Below are 8 point defects in crystals that contain aluminium with their maximum gap near the Fermi level and substitution energy. We computed them with PBE, using SIESTA 5.4.2.

| crystal | crystal structure | defect | max. gap near the Fermi level (eV) | substitution energy (eV) |
|---|---|---|---|---|
| AlBi3O6 | R3 | Pb-doped, cell of 30 atoms | 2.387 | 0.86 |
| AlGa3O6 | Cm | S-doped, cell of 30 atoms | 1.349 | 4.01 |
| Al5GaN6 | P31m | Pb-doped, cell of 36 atoms | 1.881 | 6.82 |
| Al2AsP | P3m1 | Ge-doped, +1.2% biaxial strain in the (0001) plane, cell of 36 atoms | 1.649 | 2.25 |
| AlAgSe2 | I2_12_12_1 | Cd-doped, −1.5% biaxial strain in the (100) plane, cell of 32 atoms | 1.160 | 0.64 |
| GaAl3N4 | Pmc2_1 | Sc-doped, cell of 32 atoms | 3.399 | -0.16 |
| AlP | zinc blende | As-doped, cell of 32 atoms | 1.501 | 0.30 |
| YAlInN3 | P3m1 | Zn-doped, cell of 54 atoms | 1.684 | 2.92 |

The substitution energy and the maximum gap near the Fermi level show no clear relation in this table. Across the table, the substitution energy ranges from -0.16 eV for Sc-doped GaAl3N4 to 6.82 eV for Pb-doped Al5GaN6. For the 3 crystals that contain gallium, the substitution energy averages 3.56 eV. The remaining crystals average 1.39 eV. Defect energies are for neutral defects, with atoms exchanged with the pure elements.